## Calculated maximum atomic spin moment and maximum gap near the Fermi level for point defects in crystals that contain nitrogen

The following table gives calculated maximum atomic spin moment and maximum gap near the Fermi level for 7 point defects in crystals that contain nitrogen. The calculations used PBEsol and were carried out with Quantum ESPRESSO. Prior to these calculations, all structures had been relaxed using PBE.

```
crystal	crystal structure	defect	max. spin moment of an atom (μB)	max. gap near the Fermi level (eV)
V3Sb3N8	R3	Ge-doped, cell of 28 atoms	0.121	0.98
AlBN2	–	N vacancy (next to 2 B), sheet, cell of 31 atoms	0.071	1.39
Al3InN4	P-43m	Cd-doped, cell of 32 atoms	0.121	2.04
ScAlN2	P-4m2	Al vacancy, cell of 31 atoms	0.392	2.37
Si5GeN8	I-4	Si vacancy (site 2 of 2), cell of 27 atoms	0.454	2.81
Si3N4	P31c	Si vacancy (site 2 of 2), cell of 27 atoms	0.577	3.43
Si2N2O	Cmc2_1	B-doped, cell of 30 atoms	0.170	4.73
```

Of the crystals listed, B-doped Si2N2O has the largest maximum gap near the Fermi level (4.73 eV) and Ge-doped V3Sb3N8 the smallest (0.98 eV). The maximum gap near the Fermi level and the maximum atomic spin moment broadly increase together: where the maximum gap near the Fermi level is larger, the maximum atomic spin moment is usually larger. The tendency does not hold for B-doped Si2N2O and the Si vacancy in Si5GeN8. Although the maximum gap near the Fermi level of B-doped Si2N2O is larger (4.73 eV compared with 2.81 eV), its maximum atomic spin moment, 0.170 μB, is smaller than that of the Si vacancy in Si5GeN8, 0.454 μB. Averaged over the 3 crystals that contain silicon, the maximum gap near the Fermi level is 3.66 eV, while the remaining crystals average 1.70 eV.